## Minimum direct gap, electron affinity and ionisation energy of films that contain sulfur

Calculated minimum direct gap, electron affinity and ionisation energy are given for 9 films that contain sulfur. The calculations were done with MS2 in VASP 6.6.1. For the structures, an earlier relaxation with PBE was used.

| crystal | crystal structure | film | minimum direct gap (eV) | electron affinity (eV) | ionisation energy (eV) |
|---|---|---|---|---|---|
| Mg3Se2S(11-20) | P3m1 | 8.3 Å | 3.4 | 3.1 | 6.465 |
| SiS2(110) | I-42d | 14.0 Å | 2.9 | 4.2 | 7.011 |
| Cd5Se2S3(11-20) | R3m | 4.3 Å | 2.3 | 3.8 | 6.064 |
| CdSbS2Cl(001) | Pnma | 6.4 Å | 1.4 | 4.4 | 5.845 |
| Ge2TeS(010) | Cm | 4.0 Å | 1.4 | 4.0 | 5.193 |
| Cd3Se2S(110) | – | 13 Å, S at the surface | 1.4 | 4.5 | 5.922 |
| NaScTeS(11-20) | R3m | 6.0 Å | 1.3 | 3.5 | 4.782 |
| PbSnS2(10-10) | R-3m | 7.3 Å | 1.0 | 4.2 | 5.123 |
| Ge3TeSeS(010) | Cm | 10.0 Å | 0.8 | 4.3 | 5.087 |

The minimum direct gap and the ionisation energy tend to rise together. A larger minimum direct gap is mostly found with a higher ionisation energy. Against this tendency, the ionisation energy of Mg3Se2S(11-20) (6.465 eV) is lower than that of SiS2(110) (7.011 eV), although Mg3Se2S(11-20) has a larger minimum direct gap (3.4 eV against 2.9 eV).